Films with (11-20) faces: minimum direct gap, electron affinity and surface energy

This table presents the minimum direct gap, electron affinity and surface energy of 11 films with (11-20) faces. The values were computed with PBE+D3 using CP2K.

```
crystal           crystal structure    film  minimum direct gap (eV)  electron affinity (eV)  surface energy (J/m²)
LaLuO3(11-20)                  P3m1   5.6 Å                    2.893                     1.4                    1.4
Si2GeSnC2(11-20)               P3m1   3.5 Å                    0.804                     4.0                    0.8
CdPbS2(11-20)                  R-3m   6.0 Å                    0.525                     4.1                    0.7
GaInSbP(11-20)                  R3m   6.4 Å                    0.571                     4.5                    0.7
Zn3SeS2(11-20)                 P3m1   5.8 Å                    2.295                     3.5                    0.7
Ge2SnPb(11-20)                 P3m1   8.9 Å                    0.581                     4.3                    0.6
Ga2AsN(11-20)                   R3m   5.5 Å                    0.675                     4.6                    0.6
CdHgSeS(11-20)                  R3m   6.5 Å                    1.177                     4.4                    0.4
InSb(11-20)                wurtzite   4.7 Å                    1.377                     3.6                    0.4
BaGeF6(11-20)                  R-3m  11.2 Å                    5.386                     3.6                    0.4
HgCdTe2(11-20)                 P3m1   9.2 Å                    1.187                     4.0                    0.3
```

As a rule, those crystals whose minimum direct gap is larger have an electron affinity that is smaller. An exception is Ga2AsN(11-20) compared with CdPbS2(11-20). Its minimum direct gap is larger: 0.675 eV versus 0.525 eV. Its electron affinity is larger: 4.6 eV versus 4.1 eV. The minimum direct gap is largest for BaGeF6(11-20), with 5.386 eV, and smallest for CdPbS2(11-20), with 0.525 eV.